### Selected films with (100) faces and their calculated ionisation energy, electron affinity and minimum direct gap

Calculations with RPBE in SIESTA 5.4.2 provided the ionisation energy, electron affinity and minimum direct gap of the 8 films with (100) faces collected in the following table. The atomic positions and cell shapes were taken from earlier relaxations carried out with PBEsol.

| crystal | crystal structure | film | ionisation energy (eV) | electron affinity (eV) | minimum direct gap (eV) |
|---|---|---|---|---|---|
| Al3As2P(100) | I-4m2 | 5.9 Å | 5.176 | 4.893 | 0.5 |
| AlIn2Cu3O6(100) | C2/m | 10.1 Å | 4.678 | 4.295 | 0.8 |
| NaZnSb(100) | P4/nmm | 4.4 Å | 3.034 | 2.304 | 0.8 |
| TiGeO4(100) | Cmmm | 9.6 Å | 7.255 | 6.152 | 1.1 |
| ZnCdHgTe3(100) | Imm2 | 6.7 Å | 4.940 | 3.409 | 1.5 |
| LaCuSeO(100) | P4/nmm | 8.0 Å | 3.357 | 1.805 | 1.6 |
| Nb2O5(100) | C2/m | 6.4 Å | 5.388 | 3.667 | 2.8 |
| ZrO2(100) | P4_2/nmc | 9.0 Å | 4.770 | 1.736 | 3.1 |

In general, the electron affinity tends to be larger where the ionisation energy is higher. ZnCdHgTe3(100) and AlIn2Cu3O6(100) do not follow the tendency. The ionisation energy is 4.940 eV for ZnCdHgTe3(100) and 4.678 eV for AlIn2Cu3O6(100), so higher for ZnCdHgTe3(100), while the electron affinity of ZnCdHgTe3(100) (3.409 eV) is smaller than that of AlIn2Cu3O6(100) (4.295 eV).